Table of electron affinity, band gap and ionisation energy for films that contain tellurium

Here you find 12 films that contain tellurium with their electron affinity, band gap and ionisation energy, each calculated with PBE+D3(BJ) in GPAW. You start from structures that were already relaxed with PBEsol.

```
crystal	crystal structure	film	electron affinity (eV)	band gap (eV)	ionisation energy (eV)
MgTe(11-20)	wurtzite	11.4 Å	3.155	2.7	5.86
LiSbTe2(11-20)	R-3m	4.3 Å	3.156	1.2	4.38
ZnTe(10-10)	–	7 Å, Te at the surface	3.321	1.8	5.15
LiInTe2(11-20)	P3m1	4.5 Å	3.638	2.1	5.78
CdTe(10-10)	wurtzite	7.9 Å	3.822	1.4	5.26
MgCdTeS(11-20)	P3m1	8.6 Å	3.880	2.0	5.83
AlCuTe2(110)	I-42d	8.5 Å	4.140	0.9	5.00
InAuTe2(11-20)	P3m1	9.1 Å	4.155	0.9	5.05
GaAgTeSe(11-20)	P3m1	7.7 Å	4.253	1.1	5.35
AgInTe2(11-20)	R3m	9.2 Å	4.255	0.7	4.93
Cd4TeSe3(10-10)	–	15 Å, Te at the surface	4.345	0.7	5.03
HgTe(10-10)	P3_121	14.3 Å	4.488	0.3	4.84
```

In general, a higher ionisation energy goes with a larger band gap in this table. Cd4TeSe3(10-10) and LiSbTe2(11-20) go against the tendency. The ionisation energy of Cd4TeSe3(10-10) is higher (5.03 eV, compared with 4.38 eV), and still its band gap is smaller: 0.7 eV compared with 1.2 eV.